# Density and volume per atom for a set of crystals of space group P4/mmm

Calculations with PBE, carried out in VASP, yielded the density and volume per atom of the 8 crystals of space group P4/mmm shown in the table.

| crystal | density (g/cm³) | volume per atom (Å³) |
|---|---|---|
| BaSnSO2 | 5.707 | 18.627 |
| MnIn2Co | 8.599 | 16.583 |
| MnAl2Cu | 5.417 | 13.215 |
| Sr2FeNiO6 | 5.653 | 11.332 |
| Nb6PdPt | 10.301 | 17.308 |
| NiTc | 10.327 | 12.590 |
| Li6AgHg | 4.243 | 17.128 |
| Ba3Ti2NbO9 | 6.162 | 13.377 |

No clear relation between the density and the volume per atom is apparent in this table. The mean atomic mass, divided by the volume per atom, yields the density. When the mass is expressed in u and the volume in Å³, the result is multiplied by 1.6605 to obtain g/cm³. Whether each of these crystals can actually be made is not established by such calculations. Some of them are known only on paper.